**Screening results: gap between filled and empty levels and maximum atomic spin moment for point defects in crystals that contain barium**

We ran HSE06@PBE calculations in GPAW 26.7.0 for 9 point defects in crystals that contain barium. The table gives the resulting gap between filled and empty levels and maximum atomic spin moment for each of them. Before these calculations, all structures had been relaxed with PBE.

| crystal | crystal structure | defect | gap between filled and empty levels (eV) | max. spin moment of an atom (μB) |
|---|---|---|---|---|
| BaPdF4 | I4/mcm | H interstitial, cell of 25 atoms | 2.5 | 0.82 |
| BaI2 | Pnma | 12.5% Se | 1.7 | 0.31 |
| Ba2I2O | Ibam | 25% Te | 0.9 | 0.30 |
| BaLi4Se2I2 | P4/mmm | Bi-doped, cell of 36 atoms | 1.1 | 0.24 |
| BaHgGeSe4 | Ama2 | B-doped, cell of 28 atoms | 0.8 | 0.19 |
| BaLaGaO4 | P2_12_12_1 | Ge-doped, cell of 28 atoms | 1.2 | 0.15 |
| Ba2As2Se5 | P2_1 | As vacancy (site 4 of 4), cell of 35 atoms | 0.6 | 0.13 |
| BaCaF4 | R-3m | Lu-doped, cell of 24 atoms | 0.7 | 0.03 |
| BaBrCl | P4/nmm | Br vacancy, cell of 23 atoms | 0.6 | 0.02 |

There is a general tendency for a larger gap between filled and empty levels to come with a larger maximum atomic spin moment, with some exceptions. Not every crystal fits, though. Ba2I2O with 25% Te has a maximum atomic spin moment of 0.30 μB against 0.15 μB for Ge-doped BaLaGaO4, but its gap between filled and empty levels, at 0.9 eV, is smaller than the 1.2 eV of Ge-doped BaLaGaO4.